## Density and minimum direct gap for crystals of space group Cm

Calculated values of density and minimum direct gap follow for 14 crystals of space group Cm. Method: rVV10. Program: unnamed code.

```
crystal,density (g/cm³),minimum direct gap (eV)
ScBiSb2Te6,6.2,0.6
MoTeS,6.2,1.1
AlGa2In3Se3S3,4.4,0.4
Cd3Sn5O8,6.0,0.6
HfSeS,6.6,0.8
Sb6Te4Se4S,5.8,0.2
W2Mo2TeSe7,7.8,1.1
Sc4Te5Se,5.1,0.4
Sn4Se7S,5.5,0.4
W2TeSe3,8.9,1.1
W3Te5Se,9.0,0.9
Zr3HfSe12,5.9,0.4
GePb3O4,8.5,1.6
PtSn2Se3S3,6.0,0.9
```

Crystals with a larger minimum direct gap mostly have a higher density as well. One exception: MoTeS has a larger minimum direct gap than W3Te5Se, 1.1 eV against 0.9 eV, but a lower density, 6.2 g/cm³ against 9.0 g/cm³.

Of the crystals listed, W3Te5Se has the highest density (9.0 g/cm³). The lowest belongs to AlGa2In3Se3S3 (4.4 g/cm³). Mean density: 8.6 g/cm³ for the 3 crystals that contain tungsten, 6.0 g/cm³ for the rest.